## Table of surface energy, ionisation energy and minimum direct gap for films that contain oxygen

Here you find 7 films that contain oxygen with their surface energy, ionisation energy and minimum direct gap, each calculated with AM05 in SIESTA 5.4.2.

| crystal | crystal structure | film | surface energy (J/m²) | ionisation energy (eV) | minimum direct gap (eV) |
|---|---|---|---|---|---|
| RbReO4(001) | I4_1/a | 13.0 Å | 0.1 | 7.31 | 4.196 |
| CsClO3(11-20) | R3m | 9.5 Å | 0.1 | 6.18 | 4.931 |
| TiSnO4(100) | I-4m2 | 3.9 Å | 0.6 | 7.62 | 3.092 |
| LaLuO3(11-20) | P3m1 | 7.5 Å | 1.1 | 3.92 | 3.477 |
| In2O3(0001) | R-3c | 9.8 Å | 1.1 | 6.92 | 1.477 |
| GeO2(0001) | P3_221 | 5.7 Å | 1.6 | 8.07 | 1.929 |
| Ta2ZnO6(001) | P4_2/mnm | 13.7 Å | 2.0 | 7.02 | 2.441 |

As the minimum direct gap rises, the surface energy tends to fall. Ta2ZnO6(001) does not fit this tendency: its minimum direct gap is larger than that of In2O3(0001) (2.441 eV against 1.477 eV), yet its surface energy is higher, 2.0 J/m² against 1.1 J/m².